Below are calculated values of the Drude plasma energy and lattice parameter a for 10 crystals of space group P-62m. The method is PBEsol, and the program is VASP.

| crystal | Drude plasma energy (eV) | a (Å) |
|---|---|---|
| InAg5 | 7.623 | 5.023 |
| CoRu2 | 4.665 | 4.541 |
| AlCu5 | 7.929 | 4.423 |
| Mg5Cd | 6.515 | 5.426 |
| Rh5Mo | 5.302 | 4.693 |
| AlAu5 | 7.452 | 4.985 |
| InCu5 | 7.986 | 4.583 |
| Mg5Zn | 6.777 | 5.373 |
| NaLi5 | 5.885 | 5.537 |
| PtRu2 | 5.612 | 4.706 |

In this table, the Drude plasma energy and the lattice parameter a show no clear relation. Of all crystals in the table, InCu5 has the highest Drude plasma energy, at 7.986 eV. The lowest Drude plasma energy belongs to CoRu2, at 4.665 eV.